### Computed electron affinity, minimum direct gap and ionisation energy of films with (010) faces

Listed here are 12 films with (010) faces with their electron affinity, minimum direct gap and ionisation energy. These are calculated values, obtained with HSE06 in VASP, not measurements. All structures were first relaxed with PBE. Only then were the listed properties calculated, with a different method.

| crystal | crystal structure | film | electron affinity (eV) | minimum direct gap (eV) | ionisation energy (eV) |
|---|---|---|---|---|---|
| Sc2GeTe3Se(010) | Imm2 | 8.8 Å | 3.7 | 1.301 | 4.96 |
| Ga3As2P(010) | Imm2 | 18.0 Å | 3.7 | 1.822 | 5.40 |
| AlGa2SbAs2(010) | Cm | 4.2 Å | 3.4 | 2.282 | 5.65 |
| Cd3TeSeS(010) | Cm | 8.8 Å | 3.9 | 2.305 | 6.23 |
| SiCO4(010) | – | 8 Å, O at the surface | 2.3 | 7.590 | 9.92 |
| BiSeI(010) | Pnma | 4.2 Å | 3.8 | 2.813 | 6.57 |
| Mg3ZnO4(010) | C2/m | 7.6 Å | 2.9 | 2.738 | 5.66 |
| Al5SbAs3P(010) | Imm2 | 4.1 Å | 3.4 | 2.153 | 5.51 |
| SiGeN2O(010) | Cm | 6.0 Å | 4.3 | 3.183 | 7.49 |
| TiO2(010) | Pnma | 9.4 Å | 4.0 | 4.548 | 8.39 |
| Ga2InSb3(010) | Imm2 | 20.2 Å | 4.0 | 0.841 | 4.83 |
| SiGeO4(010) | P2_12_12 | 4.7 Å | 3.6 | 5.487 | 9.10 |

Broadly, the minimum direct gap follows the ionisation energy: a higher ionisation energy mostly goes with a larger minimum direct gap. Cd3TeSeS(010) and Mg3ZnO4(010) show an exception. The ionisation energy is higher for Cd3TeSeS(010) (6.23 eV, against 5.66 eV for Mg3ZnO4(010)), yet the minimum direct gap of Cd3TeSeS(010) is smaller: 2.305 eV against 2.738 eV. Among these crystals the ionisation energy is highest for SiCO4(010) and lowest for Ga2InSb3(010), with values of 9.92 eV and 4.83 eV. A mean ionisation energy of 8.84 eV is found for the 3 crystals that contain silicon, against 5.91 eV for all other crystals in the table.